The table lists band gaps for 8 crystals that contain tin, calculated with HSE06 in VASP 6.6.1. The geometries come from an earlier relaxation with PBEsol. The mean atomic mass is not a calculated result. It follows from the formula.

| crystal | structure | mean atomic mass (u) | band gap (eV) |
|---|---|---|---|
| HfSn3O8 | C222 | 55.22 | 4.194 |
| SnF2 | P4_12_12 | 52.24 | 4.174 |
| SiGe2SnO8 | Cmmm | 35.00 | 3.731 |
| SrSnO3 | R-3c | 50.87 | 3.520 |
| BaSn2PbO6 | Amm2 | 67.79 | 2.727 |
| Mg2ZnSnO4 | I4mm | 37.09 | 2.727 |
| HfSn2N4 | P2_1/m | 67.42 | 2.065 |
| SiSnC2 | R3m | 42.70 | 1.703 |

Band gap and mean atomic mass are not clearly related in these data. The largest band gap belongs to HfSn3O8 (4.194 eV), the smallest to SiSnC2 (1.703 eV).